### Crystals that contain selenium: volume per atom and density

For 14 crystals that contain selenium, volume per atom and density were calculated with SIESTA at the LDA level, and the results are collected below. Mean atomic masses were taken from the formulas, not from the calculations.

```
crystal             mean atomic mass (u)  volume per atom (Å³)  density (g/cm³)
Ti2SeS3 (P3m1)                      45.1                18.355             4.08
ZrSnSe2S2 (Pm)                      72.0                23.581             5.07
MnZnCdSe3 (Imm2)                    78.3                24.608             5.28
WMoSe6 (P4/mmm)                     94.2                29.158             5.36
Zr4Te2Se3S3 (Pm)                    79.4                23.965             5.50
Cd5TeSe2S2 (I-4m2)                  91.2                27.080             5.59
Ga2Ge2Se5 (P-3m1)                   75.5                21.462             5.84
GeSnSe2 (P4/mmm)                    87.3                24.100             6.02
Ti3AgSe6 (P-3m1)                    72.5                19.905             6.05
Sn3Te2Se (P-3m1)                   115.1                29.376             6.50
HfSeS (C2/m)                        96.5                22.013             7.28
Hf3SnSe8 (P-3m1)                   107.2                23.976             7.42
W2SeS3 (P3m1)                       90.5                17.669             8.50
ReWSe2S2 (P3m1)                     98.7                17.844             9.18
```

- At 9.18 g/cm³, the density of ReWSe2S2 is the highest in the set, while Ti2SeS3 comes lowest with 4.08 g/cm³.
- Looking across the table, mean atomic mass and density tend to rise together, although the trend is not strict.
- Against this trend, WMoSe6 has a higher mean atomic mass than Ti3AgSe6 (94.2 u and 72.5 u), but its density of 5.36 g/cm³ is lower than the 6.05 g/cm³ of Ti3AgSe6.
- The lower density of WMoSe6 compared with Ti3AgSe6 comes from the volume per atom, 29.158 Å³ against 19.905 Å³. That outweighs the heavier atoms of WMoSe6, since density is mean atomic mass divided by volume per atom.
- One more exception appears for Sn3Te2Se and W2SeS3. Even though Sn3Te2Se has the higher mean atomic mass, 115.1 u versus 90.5 u for W2SeS3, the density of Sn3Te2Se is lower, with 6.50 g/cm³ versus 8.50 g/cm³.
- For Sn3Te2Se the atoms are heavier than for W2SeS3, yet the density is lower. The reason is the larger volume per atom of Sn3Te2Se, 29.376 Å³ against 17.669 Å³, as density equals mean atomic mass over volume per atom.